Calculated transverse speed of sound, minimum optical phonon frequency and elastic constant C12 of crystals of space group P4mm

The following table summarizes the transverse speed of sound, minimum optical phonon frequency and elastic constant C12 of 10 crystals of space group P4mm, as calculated with SevenNet at the SevenNet-0 level.

| crystal | transverse speed of sound (km/s) | min. optical phonon at Γ (cm⁻¹) | C12 (GPa) |
|---|---|---|---|
| MnFeCo2 | 3.33 | 126.2 | 258 |
| Co3Ni3Mo2 | 2.80 | 129.4 | 212 |
| AlGaCoRu | 2.67 | 109.7 | 166 |
| FeCo2Pd | 2.44 | 98.5 | 22 |
| MnFeNi9Pt | 2.43 | 80.0 | 174 |
| TiTaCo9Mo | 2.42 | 78.9 | 193 |
| Co2Cu4PdPt | 2.02 | 46.0 | 90 |
| CoCuPtRu | 1.97 | 74.6 | 140 |
| Al2CuPtRu2 | 1.90 | 76.2 | 213 |
| NiCu2Ag | 1.80 | 89.4 | 109 |

Among the crystals considered, Co3Ni3Mo2 has the highest minimum optical phonon frequency, at 129.4 cm⁻¹, while the lowest minimum optical phonon frequency, 46.0 cm⁻¹, is obtained for Co2Cu4PdPt. Crystals with a higher transverse speed of sound tend to have a higher minimum optical phonon frequency as well. A deviation is observed for Co2Cu4PdPt compared with NiCu2Ag. Its transverse speed of sound is higher (2.02 km/s against 1.80 km/s), but its minimum optical phonon frequency (46.0 cm⁻¹) is lower than that of NiCu2Ag (89.4 cm⁻¹). The mean minimum optical phonon frequency amounts to 69.2 cm⁻¹ for the 4 crystals that contain platinum and to 105.4 cm⁻¹ for the others. It should be kept in mind that such calculations give no indication of whether every one of these crystals can be synthesized. Some are known only on paper.